The table lists mean nearest-neighbour distance and maximum atomic spin moment for 10 sheets that contain manganese, calculated with PBE+D3(BJ) in VASP.

| crystal | form | mean nearest-neighbour distance (Å) | max. spin moment of an atom (μB) |
|---|---|---|---|
| Mn4TeSe3 | 2 layers | 2.3911 | 1.596 |
| Mn2FeO6 | 2 layers | 1.9041 | 2.782 |
| MnS2 | single layer | 2.2144 | 2.798 |
| Mn2CrO6 | 2 layers | 1.9134 | 2.808 |
| Mn3CrO8 | 2 layers | 1.9147 | 2.842 |
| VMn3O8 | single layer | 1.9220 | 2.886 |
| MnGa2S4 | single layer | 2.3107 | 3.828 |
| MnInBiTe4 | 2 layers | 2.9093 | 4.094 |
| MnBiSbTe4 | 2 layers | 2.9470 | 4.143 |
| MnBi2Te4 | parallel, Te over Te | 2.9669 | 4.168 |

The table shows a tendency for the maximum atomic spin moment to be larger in crystals whose mean nearest-neighbour distance is larger. The tendency does not hold in every case. Compare Mn4TeSe3 and Mn3CrO8: the former has the larger mean nearest-neighbour distance (2.3911 Å against 1.9147 Å), but its maximum atomic spin moment is smaller (1.596 μB against 2.842 μB). The largest mean nearest-neighbour distance in the table belongs to MnBi2Te4 (2.9669 Å), the smallest mean nearest-neighbour distance to Mn2FeO6 (1.9041 Å).